**Band gap, maximum atomic spin moment and formation energy for a set of crystals that contain fluorine**

Calculated with PBEsol in GPAW, the band gap, maximum atomic spin moment and formation energy of 12 crystals that contain fluorine are collected in the table below.

```
crystal        structure  band gap (eV)  max. spin moment of an atom (μB)  formation energy (eV/atom)
VInTl2F6           Fm-3m            0.0                              1.79                      -2.094
Na2CrNiF7           Imma            1.2                              2.74                      -2.427
Mg4Zn2CoNiF16        P-1            0.5                              2.62                      -2.731
BaMnF6             Fm-3m            2.5                              2.69                      -2.937
K3CeF6             Fm-3m            0.0                              0.85                      -3.100
CoNiF4            P2_1/c            0.4                              2.56                      -1.617
CaMnF6             Fm-3m            2.4                              2.67                      -2.933
Mg3FeF8             Cmmm            0.2                              3.56                      -3.084
Mg3CoF8             Cmmm            0.5                              2.63                      -3.038
Cs3CeF6            Fm-3m            0.0                              0.89                      -3.140
Cs2MnTlF6          Fm-3m            0.0                              3.64                      -2.448
TiCdH3F3            Pmmm            0.0                              0.33                      -1.412
```

At the top of the formation energy range sits TiCdH3F3 with -1.412 eV/atom. At the bottom is Cs3CeF6 with -3.140 eV/atom. Maximum atomic spin moment and formation energy do not appear to be related in any clear way here.